For 6 films with (100) faces that contain germanium, the band gap and ionisation energy were computed at the PBE level with VASP. The values are given in the table. Prior to these calculations, the structures were relaxed with r2SCAN.

| crystal | crystal structure | film | band gap (eV) | ionisation energy (eV) |
|---|---|---|---|---|
| Si5Ge(100) | Imm2 | 3.9 Å, H-capped | 2.1 | 5.05 |
| SiGe2(100) | C2/m | 17.8 Å, H-capped | 0.8 | 4.30 |
| Si2Ge3Sn(100) | I-4m2 | 8.1 Å, H-capped | 0.8 | 4.32 |
| SiGe5(100) | I-4m2 | 4.0 Å, H-capped | 2.0 | 4.86 |
| LaTaSiGeO8(100) | I-4m2 | 6.9 Å | 3.0 | 7.02 |
| GeO2(100) | Pbcn | 6.5 Å | 2.1 | 8.40 |

In general, a larger band gap went together with a higher ionisation energy, although not in every case. The comparison of LaTaSiGeO8(100) with GeO2(100) ran counter to this: a band gap of 3.0 eV against 2.1 eV came with an ionisation energy of 7.02 eV against 8.40 eV, so the ionisation energy of LaTaSiGeO8(100) was lower.